**Densities of states near the Fermi level of crystals that contain nickel**

The table lists densities of states near the Fermi level for 7 crystals that contain nickel, calculated at the r2SCAN level with GPAW. Geometries come from an earlier relaxation with PBEsol. The column of mean atomic mass follows directly from each formula.

| crystal | structure | mean atomic mass (u) | DOS within 0.2 eV of the Fermi level (states/eV per atom) |
|---|---|---|---|
| CoNi2Si6 | P-3m1 | 38 | 0.14 |
| AlNi | CsCl type | 43 | 0.40 |
| Ni3Si5As | P3m1 | 43 | 0.24 |
| ZrNiSiGe | Pm | 63 | 0.52 |
| NiGe | Pnma | 66 | 0.28 |
| Zn2GaInNi4 | Pmmm | 69 | 0.53 |
| In8CdNi | C222 | 109 | 0.41 |

A higher mean atomic mass tends to go with a higher density of states near the Fermi level. One departure: NiGe exceeds AlNi in mean atomic mass (66 u against 43 u), while its density of states near the Fermi level of 0.28 states/eV per atom is lower than the 0.40 states/eV per atom of AlNi. The density of states near the Fermi level ranges from 0.14 states/eV per atom for CoNi2Si6 to 0.53 states/eV per atom for Zn2GaInNi4.